### Table of maximum zone-centre phonon frequency without LO shift, Young's modulus, longitudinal speed of sound and lattice parameter a for crystals of the Cu3Au type

The table lists 14 crystals of the Cu3Au type. For each, it gives the maximum zone-centre phonon frequency without LO shift, Young's modulus, longitudinal speed of sound and lattice parameter a. The values were calculated with MACE-MPA-0 in MACE.

```
crystal  max. phonon at Γ, no LO shift (cm⁻¹)  Young's modulus (GPa)  longitudinal speed of sound (km/s)  a (Å)
ZrNi3                                     233                    228                                5.96  3.763
NiMo3                                     203                    166                                5.79  3.865
Co3Pd                                     211                    257                                5.78  3.650
TaIr3                                     167                    560                                5.75  3.925
Ni3Cu                                     262                    212                                5.70  3.550
Co3Pt                                     191                    294                                5.42  3.661
FeCu3                                     226                    131                                4.87  3.656
Fe3Au                                     218                    161                                4.67  3.782
Ti3Au                                     161                     57                                4.41  4.068
AgPt3                                     177                    159                                3.82  3.990
YSn3                                      132                     49                                3.47  4.723
CaIn3                                     159                     45                                3.00  4.730
MgIn3                                     156                     25                                2.83  4.650
AgBi3                                      46                     19                                2.29  4.873
```

Of all the crystals, ZrNi3 reached the highest longitudinal speed of sound: 5.96 km/s. AgBi3 had the lowest longitudinal speed of sound: 2.29 km/s. A higher Young's modulus generally went with a higher longitudinal speed of sound. This was a tendency, not a strict rule. Co3Pt went against this. Its Young's modulus was higher than that of NiMo3 (294 GPa against 166 GPa). Yet its longitudinal speed of sound was lower: 5.42 km/s against 5.79 km/s. Among the crystals that contain nickel, 3 in all, the longitudinal speed of sound averaged 5.82 km/s. The remaining crystals averaged 4.21 km/s.